Table: band gap and effective electron mass for crystals of four elements

The band gap and effective electron mass of 11 crystals of four elements follow, all computed in SIESTA with RPBE. Structure relaxation precedes these calculations and uses PBEsol.

```
crystal      structure  band gap (eV)  electron mass (mₑ)
AlGaIn4As6          Cm            0.4                0.03
Sc3AlGa2N6        C2/m            0.5                0.32
YSc2InN4         I-4m2            0.8                0.30
ScGa3In2N6        P3m1            0.9                0.16
Si2GeSn3N8          Pm            1.4                0.26
Mg4Cd4Te7Se       P3m1            1.5                0.13
Na2TaNbO6           R3            2.6                0.62
MgAlInO4           R3m            2.7                0.32
Mg3AlInO6          R3m            2.9                0.35
La2LuScO6           Pm            3.8                0.70
LuYTa2O8            C2            4.1                1.48
```

The largest band gap belongs to LuYTa2O8 (4.1 eV), the smallest to AlGaIn4As6 (0.4 eV). Sorting by effective electron mass roughly sorts by band gap too: the larger the effective electron mass, the larger the band gap, on the whole.

Compare Sc3AlGa2N6 with Mg4Cd4Te7Se: the effective electron mass of Sc3AlGa2N6 is larger at 0.32 mₑ (against 0.13 mₑ), but its band gap of 0.5 eV is smaller than the 1.5 eV of Mg4Cd4Te7Se. Of the crystals listed, 5 contain oxygen. Their mean band gap is 3.2 eV, that of the others 0.9 eV.

Calculations with RPBE usually give band gaps smaller than experiment.